### Table of volume per atom and c-axis product of resistivity and mean free path: crystals that contain aluminium

Below are volume per atom and c-axis product of resistivity and mean free path for 9 crystals that contain aluminium. The values come from PBEsol calculations run in Quantum ESPRESSO.

```
crystal	structure	volume per atom (Å³)	c-axis product of resistivity and mean free path (×10⁻¹⁶ Ω m²)
AlNiCu	P3m1	12.02	8.140
Nb2AlC	R3m	14.33	42.921
Al2Ru3Si	P-3m1	12.78	9.433
AlCuAu2	I-4m2	14.87	15.997
TiAlMo2	P4/mmm	15.37	5.486
Al3NiCu2	P-3m1	12.40	12.748
Al2CoRh	P4/mmm	12.28	16.082
Al3CuRu2	P4/mmm	13.11	22.845
Al3Cu	I4/mmm	14.72	6.746
```

Across these crystals, volume per atom does not follow c-axis product of resistivity and mean free path in any clear way. Nb2AlC has the largest c-axis product of resistivity and mean free path in the table, 42.921 ×10⁻¹⁶ Ω m². TiAlMo2 has the smallest, 5.486 ×10⁻¹⁶ Ω m².